### Calculated values of density of states near the Fermi level and formation energy for crystals of three elements

The density of states near the Fermi level and formation energy shown in the table for 11 crystals of three elements are not measured but computed, using PBEsol as implemented in VASP 6.6.1.

```
crystal   structure  DOS within 0.2 eV of the Fermi level (states/eV per atom)  formation energy (eV/atom)
AlCu2Mo3     P4/mmm                                                       0.57                        0.13
Zr6ZnCu        Pm-3                                                       1.08                       -0.08
Si3Ge4Pb        R3m                                                       0.16                        0.15
Zn2Cu3S5     I4/mmm                                                       0.45                       -0.29
Ge2SnC          R3m                                                       0.08                        0.47
Cd2AgSn2   I4_1/amd                                                       0.39                        0.05
Sc2AlP3       P-6m2                                                       0.19                       -1.00
CoNi2Pd3       Amm2                                                       1.48                        0.09
Ti4CN         I-4m2                                                       0.53                       -1.07
Zr5CN4         R-3m                                                       0.33                       -1.78
CrIr3Si4         R3                                                       0.64                       -0.53
```

Comparing the density of states near the Fermi level with the formation energy across the table, we find no consistent pattern connecting them.